## Computed ionisation energy and minimum direct gap for a set of films that contain oxygen

Listed below are the ionisation energy and minimum direct gap of 12 films that contain oxygen, as calculated using PBEsol+D3 and the SIESTA code. These calculations were performed on structures relaxed earlier with PBEsol.

| crystal | crystal structure | film | ionisation energy (eV) | minimum direct gap (eV) |
|---|---|---|---|---|
| SiGeO4(001) | P2_1/c | 4.7 Å | 8.100 | 4.23 |
| SiO2(0001) | P3_221 | 12.7 Å | 8.446 | 3.91 |
| LiAlO2(001) | P4_12_12 | 11.0 Å | 6.394 | 3.86 |
| Al2O3(11-20) | R-3c | 9.5 Å | 7.016 | 3.21 |
| CdSe2O5(001) | C2/c | 10.4 Å | 6.549 | 3.14 |
| LaGaO3(11-20) | R-3c | 8.3 Å | 6.194 | 2.75 |
| K2SeBr2O5(11-20) | – | 12 Å, Se at the surface | 5.673 | 2.36 |
| GaBiO3(11-20) | R3c | 8.3 Å | 6.367 | 2.26 |
| ZnGeO3(11-20) | R3c | 10.1 Å | 6.959 | 1.10 |
| Na2ZnSnO4(010) | C2/m | 7.9 Å | 4.216 | 0.79 |
| MgZnO2(10-10) | R-3m | 5.2 Å | 3.889 | 0.70 |
| GaInO3(001) | C2/m | 11.8 Å | 6.441 | 0.57 |

The data suggest that the ionisation energy is generally higher in crystals whose minimum direct gap is larger. One departure from the trend involves K2SeBr2O5(11-20) and GaInO3(001): K2SeBr2O5(11-20) has the larger minimum direct gap of the two (2.36 eV versus 0.57 eV) but the lower ionisation energy (5.673 eV versus 6.441 eV). Another departure concerns LiAlO2(001), whose minimum direct gap of 3.86 eV exceeds the 1.10 eV of ZnGeO3(11-20), while its ionisation energy of 6.394 eV is lower than the 6.959 eV obtained for ZnGeO3(11-20). Among the crystals considered, SiO2(0001) has the highest ionisation energy (8.446 eV) and MgZnO2(10-10) the lowest (3.889 eV).